The table lists the formation energy, density of states near the Fermi level, volume per atom and density of 9 crystals that contain germanium, as calculated with PBEsol in VASP.

```
crystal      structure  formation energy (eV/atom)  DOS within 0.2 eV of the Fermi level (states/eV per atom)  volume per atom (Å³)  density (g/cm³)
La2ZnPtGe2       P-6m2                       -0.89                                                       0.62                 22.56              8.4
TaGe         NiAs type                       -0.19                                                       0.49                 16.47             12.8
PtGe3Te2Se2       C2/m                       -0.10                                                       0.44                 21.95              7.8
LiLaCu4Ge4        P4mm                       -0.29                                                       0.43                 16.98              6.8
TaWSi2Ge2           C2                       -0.22                                                       0.42                 14.72             10.6
CdGeAs4O2        P-6m2                        0.00                                                       0.39                 17.17              6.2
CrGeTeSe           R3m                       -0.07                                                       0.34                 21.62              6.4
CrGe2S3           Immm                       -0.29                                                       0.26                 17.71              4.6
SiGe2Sn3            Cm                        0.08                                                       0.07                 27.87              5.3
```

Crystals with a higher density tend to have a higher density of states near the Fermi level as well. TaWSi2Ge2 and PtGe3Te2Se2 go against this. Although the density of TaWSi2Ge2 (10.6 g/cm³) is higher than that of PtGe3Te2Se2 (7.8 g/cm³), a lower density of states near the Fermi level is obtained for TaWSi2Ge2: 0.42 states/eV per atom against 0.44 states/eV per atom. For La2ZnPtGe2, a density of states near the Fermi level of 0.62 states/eV per atom is calculated, which is the highest in the table. The lowest density of states near the Fermi level is that of SiGe2Sn3, 0.07 states/eV per atom. It should be kept in mind that some of these crystals exist only on paper. Calculations of this kind do not establish whether they can be made.